## Results for crystals of space group Cmc2_1 that contain sulfur: density and lattice parameter c

Below are 6 crystals of space group Cmc2_1 that contain sulfur with their density and lattice parameter c. The values come from calculations with PBE, run in SIESTA. The mean atomic mass comes from the chemical formula, not from the calculations.

```json
[
  {"crystal": "Cs2S3", "mean atomic mass (u)": 72.4, "density (g/cm³)": 3.4, "c (Å)": 8.1557},
  {"crystal": "PdPt2S3", "mean atomic mass (u)": 98.8, "density (g/cm³)": 8.9, "c (Å)": 5.8869},
  {"crystal": "K2S3", "mean atomic mass (u)": 34.9, "density (g/cm³)": 2.1, "c (Å)": 7.4644},
  {"crystal": "ZnCd2S3", "mean atomic mass (u)": 64.4, "density (g/cm³)": 4.4, "c (Å)": 6.6608},
  {"crystal": "Rb2S3", "mean atomic mass (u)": 53.4, "density (g/cm³)": 2.9, "c (Å)": 7.7872},
  {"crystal": "Zn2CdS3", "mean atomic mass (u)": 56.6, "density (g/cm³)": 4.2, "c (Å)": 6.4937}
]
```

Crystals with a larger lattice parameter c mostly have a lower density. Cs2S3 and K2S3 go against this. The lattice parameter c of Cs2S3 is larger, 8.1557 Å against 7.4644 Å. Yet its density is higher, 3.4 g/cm³ against 2.1 g/cm³.